# Computed outward shift of the neighbours and maximum shift of a host atom for point defects in crystals that contain gallium

Below are outward shift of the neighbours and maximum shift of a host atom of 6 point defects in crystals that contain gallium. The values come from SevenNet-l3i5 calculations run in SevenNet 0.13.0.

| crystal | crystal structure | defect | mean outward shift of neighbours (Å) | max. shift of a host atom (Å) |
|---|---|---|---|---|
| GaIn4As3P2 | R3m | In vacancy (site 2 of 4), cell of 29 atoms | -0.359 | 0.386 |
| GaIn3As2P2 | P3m1 | In vacancy (next to 4 P), cell of 31 atoms | -0.224 | 0.227 |
| Ga2InSb2As | Cm | Ga-on-In antisite (site 1 of 2), cell of 36 atoms | -0.145 | 0.153 |
| GaCuO2 | P6_3/mmc | Ga-on-Cu antisite, cell of 32 atoms | -0.026 | 0.145 |
| La3Al2GaO9 | P-3m1 | La vacancy (site 1 of 2), cell of 44 atoms | 0.137 | 0.247 |
| AlGa3O6 | Cm | Al vacancy, cell of 39 atoms | 0.275 | 0.522 |

No clear link between maximum shift of a host atom and outward shift of the neighbours appears in these data. The largest maximum shift of a host atom in the table belongs to the Al vacancy in AlGa3O6 (0.522 Å), the smallest to the Ga-on-Cu antisite in GaCuO2 (0.145 Å).